Calculated Young's modulus and transverse speed of sound of crystals of four elements

The table below lists the Young's modulus and transverse speed of sound of 6 crystals of four elements, calculated with PET-OMAD-S in UPET 0.3.1. Unlike the other columns, the mean atomic mass is taken from the formula rather than from any calculation.

\begin{tabular}{lrrrr}
\hline
crystal & structure & Young's modulus (GPa) & transverse speed of sound (km/s) & mean atomic mass (u) \\
\hline
KTeCN & Pbcm & 16.5 & 1.43 & 48 \\
Li2ZnCdAs2 & P-4m2 & 86.2 & 2.62 & 57 \\
TaNbCS & Imm2 & 354.4 & 3.75 & 79 \\
ZnHgSnSe4 & I-4 & 41.2 & 1.62 & 100 \\
TaWMoAs3 & P3m1 & 252.1 & 2.90 & 114 \\
Lu3ScAu4Sn4 & P-43m & 105.0 & 1.92 & 153 \\
\hline
\end{tabular}

The transverse speed of sound ranges from 1.43 km/s for KTeCN to 3.75 km/s for TaNbCS. The transverse speed of sound and the Young's modulus broadly rise together. Crystals with a higher transverse speed of sound mostly also have a higher Young's modulus. Compare Li2ZnCdAs2 with Lu3ScAu4Sn4. The transverse speed of sound is 2.62 km/s for Li2ZnCdAs2 and 1.92 km/s for Lu3ScAu4Sn4, so it is higher for Li2ZnCdAs2, yet the Young's modulus of Li2ZnCdAs2, 86.2 GPa, is lower than the 105.0 GPa of Lu3ScAu4Sn4.